# Calculated band gaps for crystals of space group Cmcm

Listed below are 6 crystals of space group Cmcm with their band gaps, as calculated with TASK in VASP. The geometries used here came from an earlier relaxation with HSE06. Mean atomic masses were taken from the composition given by each formula and were not part of the calculated results.

| crystal | band gap (eV) | mean atomic mass (u) |
|---|---|---|
| MgSiO3 | 7.6 | 20.08 |
| MgGeO3 | 4.8 | 28.99 |
| InCl | 2.9 | 75.13 |
| InI | 2.6 | 120.86 |
| YBiSeO2 | 2.6 | 81.77 |
| InBr | 2.6 | 97.36 |

Crystals with a higher mean atomic mass tended to have a smaller band gap. A mean band gap of 2.7 eV was found for the 3 crystals that contain indium, compared with 5.0 eV for the remainder.